Calculated minimum direct gap, electron affinity and surface energy of films with (11-20) faces

The table below lists the minimum direct gap, electron affinity and surface energy of 8 films with (11-20) faces. All values were calculated with PBEsol in VASP 6.6.1.

```
crystal           crystal structure    film  minimum direct gap (eV)  electron affinity (eV)  surface energy (J/m²)
Ca2IN(11-20)                   R-3m   5.6 Å                    0.736                   2.559                    0.7
AlSb(11-20)                wurtzite  13.0 Å                    1.150                   3.951                    0.6
Ga2AsP(11-20)                   R3m   5.9 Å                    0.496                   4.977                    0.8
InCuSe2(11-20)                  R3m   4.1 Å                    1.282                   4.048                    0.3
Mg4TeS3(11-20)                 P3m1   8.3 Å                    2.491                   3.258                    0.4
Zn3BeSeS3(11-20)               P3m1   5.6 Å                    2.639                   3.484                    0.4
KBrO3(11-20)                    R3m  11.8 Å                    3.999                   2.538                    0.2
BaPbH6(11-20)                  R-3m   7.2 Å                    0.600                   4.244                    0.2
```

Crystals with a larger minimum direct gap mostly have a smaller electron affinity, though this is a tendency and not a strict rule. The trend does not hold for InCuSe2(11-20) and Ca2IN(11-20). The minimum direct gap is 1.282 eV for InCuSe2(11-20) and 0.736 eV for Ca2IN(11-20), while the electron affinity is 4.048 eV and 2.559 eV respectively, so the electron affinity of InCuSe2(11-20) is larger. Of all the crystals listed, Ga2AsP(11-20) has the largest electron affinity, at 4.977 eV. The smallest value belongs to KBrO3(11-20), at 2.538 eV.